# Data brief: transverse speed of sound and maximum zone-centre phonon frequency without LO shift of crystals of space group C2/m

The transverse speed of sound and maximum zone-centre phonon frequency without LO shift of 10 crystals of space group C2/m were computed at the MACE-MPA-0+D3(BJ) level with MACE. The table below gives the results.

```
crystal     transverse speed of sound (km/s)  max. phonon at Γ, no LO shift (cm⁻¹)
YScIn2N4                                 3.7                                513.68
ScAlO3                                   4.8                                748.89
Al4GeO8                                  5.0                                854.28
La2YCu3O6                                2.5                                649.43
Hf2Zn2GeO8                               1.8                                684.29
Ce3TiO8                                  2.8                                570.84
Bi2Sb2Te5S                               1.6                                182.27
Cs2PbSe3                                 1.1                                201.54
Mg4ZrTiO8                                4.4                                674.70
AlInCu2O4                                3.0                                674.96
```

The maximum zone-centre phonon frequency without LO shift was highest for Al4GeO8, with 854.28 cm⁻¹, and lowest for Bi2Sb2Te5S, with 182.27 cm⁻¹. The maximum zone-centre phonon frequency without LO shift mostly rose with the transverse speed of sound across the table. YScIn2N4 and Hf2Zn2GeO8 went against this tendency. YScIn2N4 had the higher transverse speed of sound (3.7 km/s against 1.8 km/s), yet its maximum zone-centre phonon frequency without LO shift (513.68 cm⁻¹) was lower than that of Hf2Zn2GeO8 (684.29 cm⁻¹). Calculations of this kind left open whether all these crystals can be made. Several of them are known only as computed structures.